**Point defects in crystals that contain nitrogen: maximum shift of a host atom, outward shift of the neighbours, defect formation energy and maximum atomic spin moment**

Here we collect 7 point defects in crystals that contain nitrogen. For each one the table gives the maximum shift of a host atom, outward shift of the neighbours, defect formation energy and maximum atomic spin moment, calculated with PBEsol using the unnamed code.

<table>
<tr><th>crystal</th><th>crystal structure</th><th>defect</th><th>max. shift of a host atom (Å)</th><th>mean outward shift of neighbours (Å)</th><th>defect formation energy (eV)</th><th>max. spin moment of an atom (μB)</th></tr>
<tr><td>AlN</td><td>wurtzite</td><td>N vacancy, +2.4% biaxial strain in the (0001) plane, cell of 47 atoms</td><td>0.12</td><td>−0.016</td><td>6.043</td><td>0.03</td></tr>
<tr><td>GaN</td><td>zinc blende</td><td>Ga vacancy, cell of 31 atoms</td><td>0.19</td><td>0.185</td><td>6.361</td><td>0.44</td></tr>
<tr><td>Y2CN2O2</td><td>P6_3/mmc</td><td>C vacancy, cell of 41 atoms</td><td>0.60</td><td>−0.596</td><td>3.478</td><td>0.37</td></tr>
<tr><td>Si3N4</td><td>I-43d</td><td>N vacancy, cell of 55 atoms</td><td>0.10</td><td>−0.058</td><td>5.502</td><td>0.05</td></tr>
<tr><td>NiCN2</td><td>Cmcm</td><td>C-on-Ni antisite, cell of 32 atoms</td><td>0.80</td><td>−0.026</td><td>2.381</td><td>1.21</td></tr>
<tr><td>Si3Ge3N8</td><td>P-6</td><td>Si vacancy, cell of 41 atoms</td><td>0.21</td><td>0.084</td><td>11.876</td><td>0.65</td></tr>
<tr><td>MgGeN2</td><td>Pna2_1</td><td>N vacancy (site 2 of 2), cell of 31 atoms</td><td>0.10</td><td>−0.032</td><td>3.241</td><td>0.08</td></tr>
</table>

If you compare pairs of crystals, the one with the larger maximum shift of a host atom mostly also has the larger maximum atomic spin moment. Not every pair follows this. For the N vacancy in AlN the maximum shift of a host atom is 0.12 Å and the maximum atomic spin moment is 0.03 μB. For the N vacancy in MgGeN2 they are 0.10 Å and 0.08 μB. So the larger maximum shift of a host atom here comes with the smaller maximum atomic spin moment. These are neutral defects. Atoms removed or added are exchanged with the pure elements, and the energies refer to that.